# Results for crystals of space group I4/mcm that contain oxygen: lattice parameter a and minimum direct gap

For 8 crystals of space group I4/mcm that contain oxygen I calculated the lattice parameter a and minimum direct gap with vdW-DF-cx, using SIESTA. The results are in the table. I took the mean atomic mass directly from the formula, as it did not come out of the calculations.

| crystal | mean atomic mass (u) | a (Å) | minimum direct gap (eV) |
|---|---|---|---|
| AlGaO3 | 28.94 | 5.260 | 0.42 |
| YAlO3 | 32.78 | 5.211 | 3.61 |
| AlInO3 | 37.96 | 5.267 | 0.69 |
| LaAlO3 | 42.78 | 5.359 | 3.58 |
| LuAlO3 | 49.99 | 5.177 | 3.85 |
| LuScO3 | 53.58 | 5.707 | 0.80 |
| LuYO3 | 62.37 | 5.767 | 1.95 |
| LaLuO3 | 72.38 | 5.853 | 2.28 |

Crystals with a higher mean atomic mass mostly had a larger lattice parameter a as well. One exception was LuAlO3: its mean atomic mass was higher than that of AlGaO3 (49.99 u against 28.94 u), yet its lattice parameter a was smaller (5.177 Å against 5.260 Å).

I split the table into the 5 crystals that contain aluminium and the remainder. The mean lattice parameter a was 5.255 Å for the first group and 5.776 Å for the second. The lattice parameter a ranged from 5.177 Å for LuAlO3 up to 5.853 Å for LaLuO3.